# Computed values of volume per atom, elastic constant C44 and shear modulus for crystals that contain silver

Listed here are 16 crystals that contain silver together with their volume per atom, elastic constant C44 and shear modulus, each value having been calculated at the PET-OMAD-S level in UPET.

```
crystal,volume per atom (Å³),C44 (GPa),shear modulus (GPa)
Ag2ICl (P3m1),29.5,3,4
K2InAgCl6 (Fm-3m),27.0,7,10
NaAgTe (P4/nmm),24.9,11,12
NaAgCl2 (P4/mmm),20.8,10,14
LiIn2AgTe4 (I-4),32.7,19,14
MgAgBi (half-Heusler),24.3,22,14
CdAg2GeTe4 (I-42m),31.4,21,16
Li2InAg (Heusler),16.3,42,18
TiZnCuAgS4 (I-4),19.6,26,20
In2Ag3Au3 (P-6m2),17.8,29,24
InAg9AuSn (P4mm),17.5,38,29
AlCu2Ag2 (I4mm),14.1,70,30
Al6CuAg (P4/mmm),15.4,30,31
LiAg2Si (Heusler),14.7,63,32
SrAg2Ge2 (I4/mmm),20.8,41,33
YAgSb2 (P4/nmm),23.4,39,35
```

The elastic constant C44 is highest for AlCu2Ag2, with 70 GPa, and lowest for Ag2ICl, with 3 GPa. As a rule, those crystals whose elastic constant C44 is higher also have a shear modulus that is higher.

Not every crystal fits. Li2InAg has a higher elastic constant C44 than Al6CuAg (42 GPa against 30 GPa), but a lower shear modulus (18 GPa against 31 GPa). Averaged over the 3 crystals that contain chlorine, the elastic constant C44 is 7 GPa. For the remaining crystals the average is 35 GPa.